This entry collects the bulk modulus, longitudinal speed of sound and elastic constant C13 of 12 crystals that contain sulfur. All values come from Stillinger-Weber calculations run in LAMMPS.

| crystal | structure | bulk modulus (GPa) | longitudinal speed of sound (km/s) | C13 (GPa) |
|---|---|---|---|---|
| Zn4TeSe2S | P-42m | 75.71 | 4.849 | 59.91 |
| Zn5HgSe2S4 | P3m1 | 81.37 | 4.814 | 59.67 |
| Zn5HgS6 | P3m1 | 77.92 | 4.735 | 62.97 |
| Cd5TeS4 | R3m | 57.96 | 4.505 | 31.74 |
| Cd2SeS | P3m1 | 57.22 | 4.448 | 30.08 |
| Cd2SeS | P-4m2 | 57.18 | 4.447 | 37.37 |
| ZnCd2HgSe2S2 | R3m | 62.91 | 4.253 | 37.92 |
| Zn2Cd3Te3S2 | R3m | 57.38 | 4.025 | 39.53 |
| Cd5Te2SeS2 | R3m | 49.41 | 3.919 | 30.11 |
| ZnHg4S5 | I-4m2 | 72.06 | 3.767 | 58.38 |
| Cd5HgTe3S3 | P3m1 | 49.72 | 3.727 | 32.02 |
| Hg6TeS5 | P3m1 | 63.20 | 3.405 | 46.81 |

Of the crystals in the table, Zn5HgSe2S4 has the highest bulk modulus, at 81.37 GPa, and Cd5Te2SeS2 has the lowest, at 49.41 GPa. Crystals with a higher elastic constant C13 tend to have a higher bulk modulus as well, though the trend is not strict. Not every pair follows it, however. For Cd2SeS (P-4m2) the elastic constant C13 is 37.37 GPa and for Cd5TeS4 it is 31.74 GPa, so Cd2SeS (P-4m2) has the higher elastic constant C13, but its bulk modulus of 57.18 GPa is lower than the 57.96 GPa found for Cd5TeS4. Separating out the 7 crystals that contain cadmium gives a mean bulk modulus of 55.97 GPa for that group and 74.05 GPa for the remainder.